Calculations with PBE+D3(BJ) in Quantum ESPRESSO 7.5 were performed for 11 crystals of three elements, and the resulting density of states near the Fermi level and Fermi velocity are collected in the table below. The values of the mean atomic mass follow directly from the chemical formula and are not calculated results.

\begin{tabular}{lrrr}
\hline
crystal & DOS within 0.2 eV of the Fermi level (states/eV per atom) & mean Fermi velocity (×10⁵ m/s) & mean atomic mass (u) \\
\hline
HgSiSb2 (R3m) & 0.25 & 9.36 & 118.05 \\
In2BiSb (P4mm) & 0.27 & 6.51 & 140.09 \\
NaAlTe2 (Amm2) & 0.39 & 6.33 & 76.29 \\
GeSn2Pb (Pmm2) & 0.15 & 6.08 & 129.31 \\
InCuO2 (P4mm) & 0.30 & 5.59 & 52.59 \\
AgSe2N (Imm2) & 0.50 & 4.78 & 69.95 \\
BaAlGe (P-6m2) & 0.54 & 4.50 & 78.98 \\
Zn2BiBr (P3m1) & 0.18 & 4.23 & 104.91 \\
MgSiSb2 (R3m) & 0.33 & 3.70 & 73.98 \\
CdGeP2 (R3m) & 0.26 & 3.53 & 61.75 \\
Ca2LiIn (Heusler) & 0.56 & 3.53 & 50.48 \\
\hline
\end{tabular}

As a rule, the crystals with the higher Fermi velocity are also those with the higher mean atomic mass. This does not hold for InCuO2 and Zn2BiBr. The Fermi velocity of InCuO2 is higher (5.59 ×10⁵ m/s against 4.23 ×10⁵ m/s), but its mean atomic mass is lower (52.59 u against 104.91 u).